# Computed ionisation energy, electron affinity and band gap for a set of films with (110) faces

For 6 films with (110) faces, the ionisation energy, electron affinity and band gap listed here were obtained from calculations with PBE+D3(BJ), carried out in VASP. Before these calculations, the structures were relaxed with a different method, r2SCAN.

| crystal | crystal structure | film | ionisation energy (eV) | electron affinity (eV) | band gap (eV) |
|---|---|---|---|---|---|
| AlP(110) | zinc blende | 13.5 Å | 5.678 | 4.6 | 1.11 |
| NaLiSiH6(110) | F-43m | 7.5 Å | 4.587 | 2.9 | 1.73 |
| CuPN2(110) | I-42d | 9.3 Å | 5.519 | 4.0 | 1.51 |
| H4BrN(110) | P-43m | 14.0 Å | 5.542 | 1.8 | 3.75 |
| Sr2SeS(110) | P4/mmm | 6.2 Å | 4.563 | 1.9 | 2.64 |
| Li2SiO3(110) | Cmc2_1 | 13.7 Å | 6.773 | 2.3 | 4.44 |

In general, a larger electron affinity is accompanied by a smaller band gap, though the relation is not strict. Compare Li2SiO3(110) and H4BrN(110): the electron affinity is larger for Li2SiO3(110) (2.3 eV against 1.8 eV), whereas the band gap of Li2SiO3(110) is larger (4.44 eV against 3.75 eV). This does not follow the tendency. The band gap ranges from 1.11 eV for AlP(110) to 4.44 eV for Li2SiO3(110).